### Crystals that contain phosphorus: longitudinal speed of sound, band gap and effective hole mass

This data set contains 6 crystals that contain phosphorus. For each, tblite 0.8.0 with GFN1-xTB provides the calculated longitudinal speed of sound, band gap and effective hole mass.

\begin{tabular}{lrrr}
\hline
crystal & longitudinal speed of sound (km/s) & band gap (eV) & hole mass (mₑ) \\
\hline
B5As2P3 (R3m) & 9.22 & 1.7 & 0.22 \\
B3AsP2 (Cmc2\_1) & 9.45 & 2.3 & 0.28 \\
B6As2PN3 (P31m) & 9.83 & 0.3 & 0.31 \\
B8P7N (P3m1) & 11.23 & 1.9 & 0.33 \\
B8P3N5 (Cm) & 13.00 & 1.9 & 0.52 \\
B6PN5 (R3) & 14.30 & 6.2 & 1.33 \\
\hline
\end{tabular}

Ranked by effective hole mass, the crystals stand in exactly the order they take when ranked by longitudinal speed of sound.